Distance to the site's neighbours and change in volume per atom of point defects in crystals that contain indium from calculation

For 10 point defects in crystals that contain indium, the distance to the site's neighbours and change in volume per atom listed here were calculated with rSCAN, using GPAW 26.7.0.

```
crystal     crystal structure                                           defect  mean distance to neighbours (Å)  change in volume (%)
AlIn5N6                 P-4m2                                          16.7% C                             2.13                   2.2
AlGa2InAs4                 Pm                                           25% Se                             2.63                   3.4
GaInAsP                  P3m1                       Se-doped, cell of 32 atoms                             2.66                   0.9
AlInAs2                   R3m                                         12.5% Sn                             2.67                   3.0
GaIn2BiP2                P3m1   25% Se, −1% biaxial strain in the (0001) plane                             2.69                   3.6
GaIn5SbP5                P3m1                                           20% Se                             2.73                   5.0
GaInSb2                  P3m1                                           25% Te                             2.78                   3.2
InAs                     R-3m  25% Sn, +0.8% biaxial strain in the (111) plane                             2.85                   0.4
InSb                 wurtzite                                           25% Pb                             3.00                   5.1
GaIn2Te3                P-3m1                       Sn-doped, cell of 24 atoms                             3.11                   2.2
```

The change in volume per atom ranges from 0.4 % for InAs with 25% Sn to 5.1 % for InSb with 25% Pb. Across these crystals, the distance to the site's neighbours does not follow the change in volume per atom in any evident way.